# Crystals of space group Pm: minimum direct gaps

I used VASP with LAK to calculate the minimum direct gaps of 16 crystals of space group Pm, and the table lists the results. The crystal structures were relaxed beforehand with a different method, PBEsol. I obtained the mean atomic mass from the formula, not from the calculations.

| crystal | mean atomic mass (u) | minimum direct gap (eV) |
|---|---|---|
| CuSbS2O8 | 31.5 | 0.457 |
| In6SbAsP4 | 84.1 | 0.575 |
| GeSn2N4 | 52.3 | 1.114 |
| MgZnCd2O4 | 47.3 | 1.155 |
| Cd4TeSe2S | 95.9 | 1.192 |
| Al6SbAsP4 | 40.2 | 1.222 |
| Al2Ga4SbP5 | 50.8 | 1.269 |
| Sc3BN4 | 25.2 | 1.363 |
| Al5GaSb6 | 77.9 | 1.397 |
| Hf2GeN4 | 69.4 | 2.262 |
| Lu3AlO6 | 64.8 | 2.757 |
| TaNbO5 | 50.6 | 3.022 |
| YAl4Ga3N8 | 32.4 | 3.497 |
| HfTi3O8 | 37.5 | 3.807 |
| BaCaHf2O6 | 63.0 | 4.693 |
| Si5GeN8 | 23.2 | 5.180 |

Of the crystals in the table, Si5GeN8 has the largest minimum direct gap (5.180 eV) and CuSbS2O8 the smallest (0.457 eV). The mean atomic mass does not follow the minimum direct gap in any evident way here. The 5 crystals that contain antimony have a mean minimum direct gap of 0.984 eV, and the others one of 2.731 eV.